This table gives calculated values of the formation energy and lattice parameter a for 6 crystals of space group P-4m2 that contain tellurium. The calculations used rev-vdW-DF2 as implemented in VASP. Unlike the other columns, the mean atomic mass is not calculated but taken from the formula of each crystal.

```
crystal   mean atomic mass (u)  formation energy (eV/atom)   a (Å)
Pb2TeO                  139.50                       -0.15  5.0524
ZnFeTe2                  94.11                       -0.02  4.0406
CrCuTe2                  92.69                        0.01  4.0102
FeCoTe2                  92.49                       -0.05  3.7846
Fe3CoTe4                 92.11                       -0.04  3.6814
MnFeTe2                  91.50                       -0.06  3.6499
```

Ranking the crystals by lattice parameter a or by mean atomic mass gives the same sequence.